The table below lists the formation energy, volume per atom and maximum atomic spin moment of 15 crystals that contain platinum, calculated with PBEsol in the unnamed code. Keep in mind that the mean atomic mass is taken from the formula and is not an output of the calculations.

\begin{tabular}{lrrrr}
\hline
crystal & formation energy (eV/atom) & mean atomic mass (u) & volume per atom (Å³) & max. spin moment of an atom (μB) \\
\hline
MnFe2Co8Pt (Pmm2) & 0.02 & 69 & 10.94 & 2.584 \\
MnFeNi4Pt2 (I4/mmm) & -0.18 & 92 & 12.05 & 3.280 \\
Fe5Ni4Pt3 (Pm) & -0.12 & 92 & 12.08 & 2.813 \\
MnFe3Ni5Pt3 (Pmmm) & -0.12 & 92 & 12.14 & 3.272 \\
FeCoNi4Pt3 (Cm) & -0.11 & 104 & 12.19 & 2.875 \\
Mn2PtIr (C2/m) & -0.15 & 124 & 12.74 & 1.555 \\
Co4NiAg2Pt (P4/mmm) & 0.37 & 88 & 12.75 & 1.768 \\
Cu2PtRh (P4/mmm) & 0.05 & 106 & 12.88 & 0.571 \\
CoPt (P4/mmm) & -0.07 & 127 & 12.95 & 1.873 \\
NiPt (R-3m) & -0.04 & 127 & 13.02 & 0.805 \\
MnFe4Pt5 (P2/m) & -0.20 & 125 & 13.57 & 3.414 \\
NiPt2Ir2 (C2/m) & 0.07 & 167 & 13.81 & 0.211 \\
CoNiPt6 (P4/mmm) & -0.06 & 161 & 14.00 & 2.034 \\
Ni2Pt7Ir (Cm) & 0.01 & 168 & 14.14 & 0.722 \\
MnPtTeSe (Pma2) & -0.10 & 114 & 19.15 & 3.277 \\
\hline
\end{tabular}

There is a general trend for the maximum atomic spin moment to fall as the formation energy rises, although it does not hold for every crystal. MnFe2Co8Pt goes against the trend when set beside Mn2PtIr. Its formation energy is higher, 0.02 eV/atom against -0.15 eV/atom, while its maximum atomic spin moment is larger, 2.584 μB against 1.555 μB. The tendency fails for Co4NiAg2Pt and Ni2Pt7Ir as well. Although Co4NiAg2Pt is the one with the higher formation energy, at 0.37 eV/atom versus 0.01 eV/atom, its maximum atomic spin moment of 1.768 μB is larger than the 0.722 μB of Ni2Pt7Ir. Of all the crystals in the table, Co4NiAg2Pt has the highest formation energy (0.37 eV/atom) and MnFe4Pt5 has the lowest formation energy (-0.20 eV/atom).